Below you'll find maximum shift of a host atom, outward shift of the neighbours and defect formation energy for 17 point defects in crystals that contain gallium. These are calculated values (PET-MAD-S 1.6, run in UPET).

| crystal | crystal structure | defect | max. shift of a host atom (Å) | mean outward shift of neighbours (Å) | defect formation energy (eV) |
|---|---|---|---|---|---|
| AlGaSe3 | R-3 | Al-on-Ga antisite, cell of 30 atoms | 0.08 | 0.0 | -1.090 |
| Ga3In3As5P | R3 | As-on-Ga antisite, cell of 24 atoms | 0.17 | 0.1 | 1.955 |
| GaIn4As5 | R3m | As vacancy (site 4 of 5), cell of 29 atoms | 0.44 | -0.3 | 2.614 |
| AlGaSbAs | R3m | Al-on-Ga antisite, cell of 28 atoms | 0.02 | 0.0 | -0.065 |
| GaAl3As4 | P2/m | Al-on-As antisite (next to 5 Al and 1 Ga), cell of 32 atoms | 0.32 | 0.1 | 1.556 |
| GaAlP2 | P-4m2 | P-on-Ga antisite, cell of 32 atoms | 0.09 | -0.1 | 2.429 |
| LaLu2Ga4In5 | Pmm2 | La-on-In antisite (site 5 of 5), cell of 24 atoms | 0.82 | 0.1 | 0.575 |
| GaRu3 | P6_3/mmc | Ga vacancy, cell of 23 atoms | 0.11 | -0.1 | 2.692 |
| GaAlSb2 | Pm | Sb vacancy (site 3 of 6), cell of 23 atoms | 0.63 | -0.2 | 3.798 |
| Ga2AsP | R3m | Ga-on-As antisite (site 2 of 2), cell of 32 atoms | 0.03 | 0.0 | 2.074 |
| Ga3AlAs4 | Pm | Al-on-As antisite (site 6 of 8), cell of 32 atoms | 0.14 | 0.1 | 3.385 |
| Ti5Ga4 | P6_3/mcm | Ti vacancy (14-fold site), cell of 35 atoms | 0.06 | 0.0 | 1.958 |
| YGa3 | Cu3Au type | Ga-on-Y antisite, cell of 32 atoms | 0.10 | -0.1 | 4.141 |
| Al5Ga2InN8 | P-42m | Ga-on-Al antisite (site 2 of 2), cell of 32 atoms | 0.05 | 0.0 | 1.929 |
| Al5GaSb3P3 | Cm | Ga-on-P antisite (next to 2 Al and 2 Ga), cell of 24 atoms | 0.13 | 0.0 | 2.069 |
| Sc2GaBi3 | P-6m2 | Bi vacancy (7-fold site), cell of 23 atoms | 0.35 | -0.1 | 0.975 |
| Ga2AsN | P-4m2 | N vacancy, cell of 31 atoms | 0.44 | 0.0 | 1.443 |

The maximum shift of a host atom ranges from 0.02 Å for the Al-on-Ga antisite in AlGaSbAs up to 0.82 Å for the La-on-In antisite in LaLu2Ga4In5. The maximum shift of a host atom and the defect formation energy don't appear to be related in any obvious way here. Defect energies are for neutral defects, with atoms exchanged with the pure elements.